Here we look at 7 point defects in crystals that contain sulfur. Their change in volume per atom, distance to the site's neighbours and maximum atomic spin moment were calculated with PBE+D3(BJ) in the unnamed code and are given in the table.

<table>
<tr><th>crystal</th><th>crystal structure</th><th>defect</th><th>change in volume (%)</th><th>mean distance to neighbours (Å)</th><th>max. spin moment of an atom (μB)</th></tr>
<tr><td>VWSe2S2</td><td>P3m1</td><td>Nb-doped, cell of 24 atoms</td><td>0.8</td><td>2.50</td><td>0.673</td></tr>
<tr><td>NiPS3</td><td>C2/m</td><td>16.7% Mg</td><td>2.3</td><td>2.55</td><td>1.247</td></tr>
<tr><td>NbWSeS3</td><td>P3m1</td><td>V-doped, cell of 24 atoms</td><td>-1.2</td><td>2.44</td><td>0.751</td></tr>
<tr><td>VMoS4</td><td>P-3m1</td><td>12.5% Br</td><td>2.3</td><td>2.66</td><td>0.635</td></tr>
<tr><td>SiSeS</td><td>Pban</td><td>Br-doped, cell of 48 atoms</td><td>1.1</td><td>2.67</td><td>0.223</td></tr>
<tr><td>Ti2VSe2S4</td><td>P3m1</td><td>I-doped, cell of 36 atoms</td><td>2.7</td><td>2.77</td><td>1.031</td></tr>
<tr><td>Ta2NiS5</td><td>Cmcm</td><td>12.5% La</td><td>3.5</td><td>2.86</td><td>0.030</td></tr>
</table>

Ta2NiS5 with 12.5% La has the largest change in volume per atom here, 3.5 %, while V-doped NbWSeS3 has the smallest change in volume per atom, -1.2 %. As a rule of thumb for this table, the change in volume per atom is larger in crystals whose distance to the site's neighbours is larger. Not every pair fits. Br-doped SiSeS has a distance to the site's neighbours of 2.67 Å and NiPS3 with 16.7% Mg one of 2.55 Å, so the distance to the site's neighbours of Br-doped SiSeS is larger, but the change in volume per atom of Br-doped SiSeS is smaller: 1.1 %, compared with 2.3 % for NiPS3 with 16.7% Mg. Among the crystals that contain selenium, 4 in all, the mean change in volume per atom is 0.9 %, while the remaining crystals average 2.7 %.